# Crystals that contain germanium: mean nearest-neighbour distance and density

Below are mean nearest-neighbour distance and density for 16 crystals that contain germanium. The values were computed with rigid-ion Morse, using LAMMPS. The mean atomic mass is not a calculated result. It follows from the formula.

```
crystal      structure  mean nearest-neighbour distance (Å)  mean atomic mass (u)  density (g/cm³)
Si3GeO8            R3m                                1.614                  23.7              2.2
Si3GeO8          P-4m2                                1.615                  23.7              2.2
MgSi2GeO7           C2                                1.665                  24.1              3.8
MgZnSi2GeO8         Cm                                1.707                  26.7              4.3
GeO2              Pccn                                1.712                  34.9              3.4
GeO2            P6_422                                1.715                  34.9              3.4
MgZnGeO4          C2/m                                1.814                  32.3              4.8
Si3GeO8           Cmmm                                1.827                  23.7              4.6
SiGe2SnO8           Pm                                1.857                  35.0              6.0
SiGe3O8           Immm                                1.857                  31.2              5.7
ZrSiGe2O8         Immm                                1.869                  32.7              5.5
Mg2GeSnO6           Cm                                1.870                  33.6              4.7
GeSnO4            Imm2                                1.924                  42.6              6.6
Mg2GeSn2O8        C2/m                                1.937                  37.4              5.3
CaGeO3             R-3                                1.940                  32.1              4.6
Ba2SiGeO6        Fm-3m                                2.084                  47.1              6.7
```

As a tendency, density is higher in crystals whose mean nearest-neighbour distance is larger. Against the tendency: mean nearest-neighbour distance 1.940 Å for CaGeO3 and 1.857 Å for SiGe2SnO8, density 4.6 g/cm³ and 6.0 g/cm³. The density of CaGeO3 is thus lower despite its larger mean nearest-neighbour distance. GeSnO4 and CaGeO3 have nearly the same mean nearest-neighbour distance (1.924 Å and 1.940 Å) but clearly different densities (6.6 g/cm³ and 4.6 g/cm³).